## Density and minimum optical phonon frequency of crystals of space group R3m that contain nitrogen

The density and minimum optical phonon frequency in this table were calculated for 8 crystals of space group R3m that contain nitrogen with vdW-DF-cx. The calculations were run in SIESTA. The mean atomic mass is included for comparison. It follows from the formula and was not calculated.

```
crystal  density (g/cm³)  min. optical phonon at Γ (cm⁻¹)  mean atomic mass (u)
BN                  2.41                            697.2                 12.41
Al2PN               2.68                            146.3                 24.74
MgGeN2              4.18                            144.4                 31.24
ZnGeN2              5.83                            122.5                 41.51
ScInN2              5.16                            101.0                 46.95
AlCuNCl             3.72                             48.5                 35.00
KAlNCl              1.85                           -119.4                 28.88
AlAuBrN             6.59                           -156.4                 79.47
```

The minimum optical phonon frequency ranges from -156.4 cm⁻¹ for AlAuBrN to 697.2 cm⁻¹ for BN. As a rule, though with some exceptions, the crystals with the higher mean atomic masses have the lower minimum optical phonon frequencies. For ZnGeN2 (mean atomic mass 41.51 u, minimum optical phonon frequency 122.5 cm⁻¹) and KAlNCl (mean atomic mass 28.88 u, minimum optical phonon frequency -119.4 cm⁻¹), the tendency fails: the higher mean atomic mass belongs to ZnGeN2, yet its minimum optical phonon frequency is higher. The 4 crystals that contain aluminium have a mean minimum optical phonon frequency of -20.2 cm⁻¹, and the others one of 266.3 cm⁻¹.

The phonon frequencies are listed in the table below. Imaginary frequencies are written as negative numbers, and any of them means that the structure is not stable in this form.